The table that follows gathers 12 crystals that contain zinc together with their density, volume per atom and formation energy. The values are not measured but calculated, with SevenNet-0+D3(BJ) as implemented in SevenNet.

\begin{tabular}{lrrr}
\hline
crystal & density (g/cm³) & volume per atom (Å³) & formation energy (eV/atom) \\
\hline
ZnP2 (P2\_1/c) & 3.699 & 19.05 & -0.222 \\
MgZnSiO4 (Cm) & 3.835 & 11.24 & -2.327 \\
Mg2Zn3O5 (R3m) & 4.466 & 12.07 & -1.977 \\
ZnCd2S3 (Imm2) & 4.608 & 23.20 & -0.734 \\
SrZnPF (P4/nmm) & 4.759 & 17.71 & -1.925 \\
MgZn3O4 (Cc) & 4.882 & 12.09 & -1.798 \\
ZnCd3SeS3 (P1) & 4.892 & 24.51 & -0.677 \\
Mg3Zn2O5 (Immm) & 4.919 & 9.58 & -2.285 \\
Zn5CdO6 (Amm2) & 5.031 & 14.72 & -1.122 \\
ZnIn2Se4 (Aem2) & 5.414 & 26.77 & -0.577 \\
ZnCdO2 (P3m1) & 6.098 & 14.28 & -1.218 \\
ZnHg2Te2Se (I-4m2) & 7.159 & 30.96 & -0.223 \\
\hline
\end{tabular}

No crystal in the table exceeds ZnP2 in formation energy (−0.222 eV/atom), and none falls below MgZnSiO4 (−2.327 eV/atom). By and large, formation energy and volume per atom move in the same direction in this table. Consider ZnP2 and ZnCd3SeS3. The formation energy is −0.222 eV/atom for ZnP2 and −0.677 eV/atom for ZnCd3SeS3, so ZnP2 has the higher formation energy. Its volume per atom, however, is smaller: 19.05 Å³, as against 24.51 Å³. Likewise, ZnCdO2 has a higher formation energy than SrZnPF, at −1.218 eV/atom against −1.925 eV/atom, while its volume per atom of 14.28 Å³ is nonetheless smaller than the value of 17.71 Å³ for SrZnPF. ZnP2 and ZnHg2Te2Se have nearly the same formation energy, −0.222 eV/atom and −0.223 eV/atom, but clearly different volumes per atom: 19.05 Å³ and 30.96 Å³. If I take only the 4 crystals that contain magnesium, the mean formation energy comes to −2.097 eV/atom. The remaining crystals give a mean of −0.837 eV/atom.